For each of 15 films with (100) faces, the table gives surface energy and mean nearest-neighbour distance. Values are results of PBE calculations carried out with GPAW.

| crystal | crystal structure | film | surface energy (J/m²) | mean nearest-neighbour distance (Å) |
|---|---|---|---|---|
| ZrGeO4(100) | Cmmm | 9.9 Å | 0.8 | 1.92 |
| ZrHfO4(100) | I-4m2 | 4.0 Å | 0.8 | 2.01 |
| Al3AsP2(100) | I-4m2 | 3.9 Å | 0.7 | 2.33 |
| Al2CoNi(100) | P2_1 | 4.6 Å | 1.8 | 2.37 |
| Mn2GaSi(100) | Pmn2_1 | 3.8 Å | 1.2 | 2.45 |
| NbP(100) | I4_1md | 10.0 Å | 2.6 | 2.48 |
| GaInAs2(100) | C2 | 8.4 Å | 0.5 | 2.53 |
| ScNbSi2(100) | Pmn2_1 | 3.7 Å | 1.8 | 2.53 |
| Na4AgCl5(100) | Immm | 4.0 Å | 0.2 | 2.62 |
| MgHg2Te2Se(100) | I-4m2 | 4.6 Å | 0.1 | 2.70 |
| Na4PdPtAs4(100) | C2/m | 6.8 Å | 0.3 | 2.71 |
| TlBiSeS(100) | C2/m | 7.5 Å | 0.1 | 2.93 |
| Al3In(100) | I4/mmm | 8.4 Å | 0.6 | 2.97 |
| Sn(100) | I4_1/amd | 8.9 Å | 0.4 | 3.05 |
| SrBr2(100) | Pnma | 17.3 Å | 0.1 | 3.11 |

Crystals with a higher surface energy tend to have a smaller mean nearest-neighbour distance, though not in every case. The tendency does not hold for NbP(100) compared with ZrGeO4(100). With a higher surface energy (2.6 J/m², against 0.8 J/m² for ZrGeO4(100)), NbP(100) has a larger mean nearest-neighbour distance, 2.48 Å against 1.92 Å.